Results for films that contain molybdenum: work function and density of states near the Fermi level

This entry records work function and density of states near the Fermi level of 14 films that contain molybdenum. The values were calculated with LDA, using VASP 6.6.1. The crystal structures had been relaxed with PBE beforehand.

```
crystal,crystal structure,film,work function (eV),DOS within 0.2 eV of the Fermi level (states/eV per atom)
MoSiC2(11-20),P6_3mc,4.7 Å,4.979,0.33
MoSi2(001),I4/mmm,11.8 Å,4.637,0.38
MoC(11-20),–,"7 Å, C at the surface",4.565,0.48
W3MoSi8(010),Cmmm,11.8 Å,4.646,0.50
TiMoSi2Ge2(110),F222,6.3 Å,4.505,0.67
W2Mo3(100),C2/m,19.4 Å,4.415,0.68
WMo(001),P2_1/m,10.4 Å,4.369,0.76
W2Mo(100),C2/m,19.1 Å,4.343,0.76
MoGe(10-10),P6/mmm,6.2 Å,4.596,0.79
TiMoC(11-20),P3m1,6.0 Å,3.826,0.92
MoP(11-20),WC type,8.1 Å,4.834,0.95
NbMo(010),Cmmm,9.1 Å,4.735,0.99
Nb3W2Mo(11-20),P3m1,4.6 Å,4.673,1.23
TiMo(100),Cmmm,9.5 Å,3.926,1.35
```

At the top of the range in density of states near the Fermi level stood TiMo(100) with 1.35 states/eV per atom, and at the bottom MoSiC2(11-20) with 0.33 states/eV per atom. Sorting by density of states near the Fermi level gave no clear order in work function.